**The minimum direct gaps of crystals of space group R3c**

The table below lists the minimum direct gaps of 10 crystals of space group R3c, as calculated with r2SCAN in GPAW. All structures had first been relaxed with PBEsol, and the calculations were then done on them. Unlike the other columns, the mean atomic mass was not calculated but taken from the formula.

```
crystal  minimum direct gap (eV)  mean atomic mass (u)
ScAlO3                     5.420                    24
YScO3                      5.205                    36
LuYO3                      4.875                    62
LiTaO3                     4.268                    47
AlBiO3                     3.409                    57
AlInO3                     3.103                    38
FeSbO3                     1.806                    45
Au3AsS3                    1.711                   109
Ag3AsS3                    1.653                    71
Ag3SbS3                    1.220                    77
```

On the whole, the minimum direct gap is smaller where the mean atomic mass is higher, though the tendency is not without exceptions. An exception is LuYO3: its mean atomic mass is higher than that of AlInO3 (62 u against 38 u), yet its minimum direct gap is larger (4.875 eV against 3.103 eV). Dividing the table into the 3 crystals that contain sulfur and those that do not gives mean minimum direct gap values of 1.528 eV and 4.012 eV respectively. The minimum direct gap ranges from 1.220 eV for Ag3SbS3 to 5.420 eV for ScAlO3.